Crystals that contain selenium: static permittivity and density

The static permittivity and density of 7 crystals that contain selenium are given in the table below. None of these values is measured: each was calculated with PBEsol in VASP.

```
crystal           static relative permittivity  density (g/cm³)
Zn3BeSe4 (P3m1)                            9.4            5.136
Ga2SeS (Pmn2_1)                           12.1            4.399
SiSnSe2S2 (C2)                            10.1            3.868
MgZn3Se4 (I-42m)                           9.4            4.774
K4SeS (R-3m)                               6.2            2.121
NaYSe2 (R-3m)                             14.1            4.494
ZnGa2Se4 (I-4)                            11.0            5.252
```

I could not find a clear connection between the density and the static permittivity in these results. The 3 crystals that contain sulfur have a mean density of 3.463 g/cm³, whereas the others have a mean of 4.914 g/cm³.